# Calculated values of substitution energy, gap between filled and empty levels and maximum atomic spin moment for nitrogen-doped crystals

For 8 nitrogen-doped crystals I calculated the substitution energy, gap between filled and empty levels and maximum atomic spin moment with PBE+D3(BJ), running the calculations in VASP 6.6.1. The results are in the table that follows.

```
crystal	crystal structure	defect	substitution energy (eV)	gap between filled and empty levels (eV)	max. spin moment of an atom (μB)
HgO	Pnma	N-doped, cell of 32 atoms	3.5	0.618	0.516
HgS	P3_221	N-doped, cell of 24 atoms	3.7	0.494	0.576
PtSn2S6	P-3m1	N-doped, cell of 36 atoms	3.4	0.393	0.523
PtSnSe2S2	P3m1	N-doped, cell of 24 atoms	3.6	0.000	0.510
ZrSnSeS3	P3m1	N-doped, cell of 24 atoms	2.6	0.019	0.503
Sn4SeS7	Pm	N-doped, cell of 24 atoms	3.0	0.000	0.492
SnS2	P6_3mc	N-doped, cell of 24 atoms	2.9	0.232	0.525
SnSeS	P3m1	N-doped, cell of 36 atoms	3.1	0.000	0.484
```

Of the crystals in the table, 4 contain selenium. Their mean gap between filled and empty levels is 0.005 eV, while the others average 0.434 eV. Crystals with a larger gap between filled and empty levels mostly have a larger maximum atomic spin moment as well. The tendency does not hold for N-doped HgO and N-doped SnS2. The gap between filled and empty levels of N-doped HgO is 0.618 eV and that of N-doped SnS2 is 0.232 eV, but the maximum atomic spin moment of N-doped HgO, 0.516 μB, is smaller than the 0.525 μB of N-doped SnS2. For these neutral defects, the energies refer to atoms exchanged with the pure elements.